### Calculated volume per atom and density for crystals of two elements

Calculated with PBE in VASP, the volume per atom and density of 9 crystals of two elements are collected in the table below. Mean atomic masses in the table follow from the formulas and are not results of the calculations.

```
crystal	structure	mean atomic mass (u)	volume per atom (Å³)	density (g/cm³)
ZrRe	R-3m	139	18.4	12.5
WSi	CsCl type	106	14.4	12.2
Ho2O	Cm	115	19.2	10.0
TaSn	zinc blende	150	31.4	7.9
Ti2Hg	F-43m	99	21.5	7.6
HgTe	P6_3mc	164	36.8	7.4
Si4F	Im-3m	26	16.6	2.6
TiB4	Pm-3m	18	14.8	2.1
LiCl	CsCl type	21	17.4	2.0
```

Of all entries, HgTe has the largest volume per atom, at 36.8 Å³, and WSi the smallest, at 14.4 Å³. Volume per atom and mean atomic mass tend to rise together here: a higher mean atomic mass mostly comes with a larger volume per atom.

One exception is WSi: its mean atomic mass is higher than that of LiCl (106 u against 21 u), yet its volume per atom is smaller (14.4 Å³ against 17.4 Å³). A further exception is ZrRe: its mean atomic mass of 139 u is higher than the 99 u of Ti2Hg, yet its volume per atom, 18.4 Å³, is smaller than that of Ti2Hg (21.5 Å³). Typically, PBE slightly overestimates volumes and therefore slightly underestimates densities.